**Values of gap between filled and empty levels, distance to the site's neighbours and maximum atomic spin moment in point defects in crystals that contain oxygen**

This table covers 10 point defects in crystals that contain oxygen. Their gap between filled and empty levels, distance to the site's neighbours and maximum atomic spin moment were obtained from calculations with r2SCAN+D3(BJ) in the unnamed code.

```
crystal   crystal structure                      defect  gap between filled and empty levels (eV)  mean distance to neighbours (Å)  max. spin moment of an atom (μB)
MgTa2O6              Pmn2_1   P-doped, cell of 36 atoms                                     0.964                           2.4512                              0.36
ZrO2                 Pca2_1  Ca-doped, cell of 24 atoms                                     0.335                           2.3585                              0.50
SrZrO3                 Pnma  In-doped, cell of 40 atoms                                     0.000                           2.1385                              0.13
K3TaO8                I-42m  Hf-doped, cell of 48 atoms                                     0.000                           2.1072                              0.10
In2Si2O7               C2/m  Ti-doped, cell of 44 atoms                                     0.452                           2.0756                              0.76
SrTiO3               I4/mcm   C-doped, cell of 40 atoms                                     1.249                           2.0666                              1.07
AlGaO3                  R-3                    7.14% Zn                                     0.000                           2.0242                              0.15
KNbO3                  Amm2  Ge-doped, cell of 40 atoms                                     0.000                           1.9475                              0.14
TiO2               I4_1/amd  Cu-doped, cell of 54 atoms                                     0.443                           1.9170                              0.52
CaZnC2O6                R-3   B-doped, cell of 40 atoms                                     0.159                           1.3595                              0.16
```

A larger gap between filled and empty levels tends to go with a larger maximum atomic spin moment, although not in every case. One departure from the trend concerns P-doped MgTa2O6 and Cu-doped TiO2. The gap between filled and empty levels is 0.964 eV for P-doped MgTa2O6 and 0.443 eV for Cu-doped TiO2, while the maximum atomic spin moment is 0.36 μB and 0.52 μB respectively, so the maximum atomic spin moment of P-doped MgTa2O6 is smaller.